The values in the table are not measured but calculated: formation energy, transverse speed of sound and shear modulus for 14 crystals that contain aluminium, obtained with PBEsol in GPAW 26.7.0. Calculations of this kind do not tell us whether all of these crystals can be made. Some of them exist only on paper.

```
crystal,structure,formation energy (eV/atom),transverse speed of sound (km/s),shear modulus (GPa)
Rb2KAlF6,Fm-3m,-3.166,2.35,19.80
AlInO3,R3m,-2.315,3.91,88.23
CaAlPO,P6_3mc,-1.934,4.15,46.93
AlN,rock salt,-1.347,7.47,227.62
AlInS3,R3c,-0.830,3.11,39.61
Al3AsP2,Imm2,-0.525,3.92,43.39
AlInP2,P-4m2,-0.384,3.20,38.15
Al4GaInAs6,C222,-0.367,2.93,37.16
TiTaAl2,P4/mmm,-0.320,3.12,70.88
AlAgTe2,I-42d,-0.295,1.81,17.82
Al5Sb2As3,Imm2,-0.288,2.95,34.53
AlGaAu,P4mm,-0.196,1.78,28.79
AlGa2Sb2As,P3m1,-0.170,2.49,30.99
AlBSbP,P3m1,-0.063,3.77,58.41
```

As a rule, the transverse speed of sound and the shear modulus rise together here, although the rule need not hold for every pair. Check Al3AsP2 and TiTaAl2 for yourself. Al3AsP2 has the higher transverse speed of sound (3.92 km/s, against 3.12 km/s for TiTaAl2), yet its shear modulus (43.39 GPa) is lower than that of TiTaAl2 (70.88 GPa).